**Crystals of space group R-3m, calculated volume per atom and density**

Below are the volume per atom and density of 12 crystals of space group R-3m, as calculated using PBE in the unnamed plane-wave code. Unlike the other columns, the mean atomic mass is fixed by the formula and not calculated.

```
crystal,mean atomic mass (u),volume per atom (Å³),density (g/cm³)
Cd2Sn,114.5,25.1,7.6
LuCuSe2,99.1,21.2,7.8
Ru3Mo2,99.0,14.8,11.1
RbBr2,81.8,44.2,3.1
TaSi2,79.0,17.5,7.5
Li3Ta2O,66.5,12.8,8.6
Zr3Si2,66.0,21.1,5.2
Sn3S5,64.6,23.1,4.6
ScGa5S,60.8,20.3,5.0
Cu2H,42.7,8.9,8.0
Ca,40.1,42.2,1.6
Li3SiS2,18.8,23.5,1.3
```

Broadly, density and volume per atom move in opposite directions: where the density is higher, the volume per atom is usually smaller. This does not hold for every pair. Cd2Sn has the higher density (7.6 g/cm³ against 5.0 g/cm³ for ScGa5S), yet its volume per atom is larger: 25.1 Å³ against 20.3 Å³. Cd2Sn takes up more volume per atom than ScGa5S yet has the higher density. This is due to its heavier atoms, averaging 114.5 u as opposed to 60.8 u. Of the crystals listed, RbBr2 has the largest volume per atom (44.2 Å³) and Cu2H the smallest (8.9 Å³).